## Crystals of space group P3m1 that contain carbon and their lattice parameter a, elastic constant C11 and shear modulus

We calculated the lattice parameter a, elastic constant C11 and shear modulus of 19 crystals of space group P3m1 that contain carbon with PBEsol, using GPAW 26.7.0, and the results are listed below. Unlike the other columns, the mean atomic mass is taken from the formula and not from the calculations.

```
crystal    mean atomic mass (u)  a (Å)  C11 (GPa)  shear modulus (GPa)
TiSi2C3                      23  3.143     389.65                80.64
Si3GeC4                      26  3.122     470.68               174.12
Si2GeC3                      27  3.136     471.63               171.24
MoSi3C4                      29  3.091     444.89               141.22
Si3SnC4                      31  3.199     402.38               144.87
Sc2CS                        33  3.764     110.41                19.74
Si2SnC3                      35  3.235     383.14               133.70
TaSi3C4                      39  3.151     432.89               116.87
Si3PbC4                      42  3.226     373.53               128.59
SiSnC2                       43  3.323     332.07               115.81
Si2PbC3                      50  3.284     341.38               115.92
HfMo2SiC4                    56  3.365     299.34                51.34
WSiC2                        59  3.090     413.02               110.31
SiPbC2                       65  3.376     279.12                93.41
Ge7C                         65  3.830     138.89                47.50
K2Sn2TeC                     76  3.811      70.29                18.91
NbWSiC                       79  2.970     323.91                99.64
WMoC                         97  3.031     526.54               161.01
HfWC                        125  3.096     440.87               116.03
```

The elastic constant C11 ranges from 70.29 GPa for K2Sn2TeC up to 526.54 GPa for WMoC. On the whole, a higher shear modulus goes with a higher elastic constant C11 in this table. Expect some exceptions. An example that breaks the pattern: Si3PbC4 (shear modulus 128.59 GPa, elastic constant C11 373.53 GPa) and WSiC2 (shear modulus 110.31 GPa, elastic constant C11 413.02 GPa). Although the shear modulus of Si3PbC4 is higher, its elastic constant C11 is lower. In the series Si3GeC4 470.68 GPa, Si3SnC4 402.38 GPa, Si3PbC4 373.53 GPa, only one element changes, moving down a group, and the elastic constant C11 decreases every time.